Below are 7 crystals that contain germanium. Their density and volume per atom come from calculations with PBE+D3(BJ) in CP2K.

| crystal | structure | density (g/cm³) | volume per atom (Å³) |
|---|---|---|---|
| CaGe | Cmcm | 3.88 | 24.116 |
| CaCdGe | P-62m | 5.50 | 22.673 |
| GeSnCS | R3m | 4.93 | 19.813 |
| Mg5Ge3H | I4/mcm | 3.51 | 17.898 |
| SiGeSn2O8 | Pm | 6.07 | 10.626 |
| Si5GeC6 | P31m | 3.74 | 10.546 |
| GeO2 | rutile | 6.00 | 9.646 |

In this table, the density and the volume per atom do not seem to be related. I used a simple rule for density. It is the mean atomic mass over the volume per atom. With u and Å³, a factor of 1.6605 converts it to g/cm³.